# Surface energy, electron affinity and ionisation energy of films with (11-20) faces

For 11 films with (11-20) faces, the surface energy, electron affinity and ionisation energy were calculated with r2SCAN. The calculations were run in the unnamed plane-wave code, and the results are collected in the table below.

| crystal | crystal structure | film | surface energy (J/m²) | electron affinity (eV) | ionisation energy (eV) |
|---|---|---|---|---|---|
| CdSnO3(11-20) | R3c | 5.5 Å | 1.19 | 5.085 | 6.5 |
| ZnCdO2(11-20) | P3m1 | 16.8 Å | 0.78 | 4.853 | 5.6 |
| ScIn3C3(11-20) | P-6m2 | 5.7 Å | 1.11 | 4.426 | 4.5 |
| TiSiC2(11-20) | P3m1 | 4.8 Å | 2.31 | 4.113 | 4.2 |
| ScInCdO4(11-20) | R3m | 7.0 Å | 1.11 | 3.769 | 5.8 |
| InP(11-20) | wurtzite | 8.4 Å | 0.64 | 3.759 | 5.6 |
| GaAlN2(11-20) | P3m1 | 7.9 Å | 2.22 | 3.260 | 5.9 |
| Mg2ZnO3(11-20) | P-3m1 | 7.5 Å | 2.21 | 3.047 | 4.8 |
| NaBiS2(11-20) | R-3m | 4.1 Å | 0.30 | 2.427 | 5.1 |
| Sc2SeC(11-20) | R3m | 11.4 Å | 0.18 | 2.217 | 3.5 |
| CuScO2(11-20) | P6_3/mmc | 6.4 Å | 1.15 | 1.820 | 4.3 |

The surface energy ranges from 0.18 J/m² for Sc2SeC(11-20) to 2.31 J/m² for TiSiC2(11-20). There is no discernible relation between the electron affinity and the surface energy in these data.